Results on distance to the site's neighbours and change in volume per atom for point defects in crystals that contain tellurium

For 9 point defects in crystals that contain tellurium, the distance to the site's neighbours and change in volume per atom have been calculated with rev-vdW-DF2, using Quantum ESPRESSO. The results are collected in the table below.

```
crystal     crystal structure                                              defect  mean distance to neighbours (Å)  change in volume (%)
NbMoTe4                 P-6m2  6.25% Sb, +2.4% biaxial strain in the (0001) plane                           2.7724                 -0.50
MoTeSe                 P6_3mc                                              25% Sb                           2.8604                 -1.51
Ge2As2Te5               P-3m1                                            12.5% Si                           2.9076                 -1.13
Ga2In2Te3S               P3m1                          Cd-doped, cell of 32 atoms                           2.8050                 -1.50
Cu2TeS                   P4mm                                              25% Br                           2.5508                  5.06
TaWTe4                  P-6m2      25% Br, −3% biaxial strain in the (0001) plane                           2.7188                 -1.95
Ge2Sb2Te5               P-3m1                                               5% Cl                           2.9853                 -0.84
Te                     P3_221  11.1% Bi, +1.6% biaxial strain in the (0001) plane                           3.0709                 -1.83
GeSb2Te4                  R3m                                               25% I                           3.3333                  4.32
```

At the upper end of the range, Cu2TeS with 25% Br reaches a change in volume per atom of 5.06 %. At the lower end stands TaWTe4 with 25% Br, with -1.95 %. Within this set of crystals, the distance to the site's neighbours gives no reliable indication of the change in volume per atom.